The maximum atomic spin moment and surface energy shown for the following 7 films with (0001) faces were obtained by calculation, with PBEsol as the method and FLEUR MaX-R8.1 as the code.

```
crystal         crystal structure    film  max. spin moment of an atom (μB)  surface energy (J/m²)
Co(0001)                 P6_3/mmc   6.0 Å                               1.7                  2.556
Co2Ni(0001)             CdI2 type  18.0 Å                               1.8                  2.722
EuMg2Bi2(0001)              P-3m1   7.6 Å                               6.8                  0.551
Fe3Sn(0001)              P6_3/mmc   6.4 Å                               2.3                  1.688
CoNi2(0001)                 P-3m1  18.0 Å                               1.8                  2.226
Mn3Sn(0001)              P6_3/mmc   4.2 Å                               2.6                  1.850
Gd2O3(0001)                 P-3m1   5.8 Å                               6.9                  0.865
```

The surface energy ranges from 0.551 J/m² for EuMg2Bi2(0001) to 2.722 J/m² for Co2Ni(0001). On the whole, the maximum atomic spin moment and the surface energy move in opposite directions: a larger maximum atomic spin moment mostly goes with a lower surface energy. One exception is Co2Ni(0001). Its maximum atomic spin moment of 1.8 μB is larger than the 1.7 μB of Co(0001), but its surface energy, 2.722 J/m², is higher than that of Co(0001), 2.556 J/m². On average, the surface energy is 2.501 J/m² for the 3 crystals that contain cobalt, and 1.238 J/m² for the rest.